## Volume per atom and density in crystals that contain tellurium

This table gives calculated volume per atom and density of 9 crystals that contain tellurium. The calculations were done with rev-vdW-DF2 in VASP 6.6.1. The mean atomic masses were not computed but derived from the formulas.

```
crystal             mean atomic mass (u)  volume per atom (Å³)  density (g/cm³)
ZrMoTe2SeS (P3m1)                     92                 23.98             6.39
Ti2VTe2S4 (C2/m)                      59                 21.16             4.62
GaTe (R-3m)                           99                 30.75             5.33
Mo4TeSe7 (Cm)                         89                 21.13             6.97
Sn2Sb2Te4S (P-3m1)                   114                 30.73             6.14
TaBiTe4 (P-6m2)                      150                 30.00             8.31
GeBiSbTe4 (C2/m)                     131                 31.80             6.82
TiWTe2Se2 (P3m1)                     107                 23.64             7.55
Mo4TeSe3S4 (Pm)                       73                 19.72             6.15
```

For most crystals, the larger the volume per atom, the higher the mean atomic mass. The trend does not always hold. GaTe has a larger volume per atom than TaBiTe4 (30.75 Å³ against 30.00 Å³), yet its mean atomic mass is lower: 99 u compared with 150 u. The largest volume per atom belongs to GeBiSbTe4 with 31.80 Å³, the smallest volume per atom to Mo4TeSe3S4 with 19.72 Å³.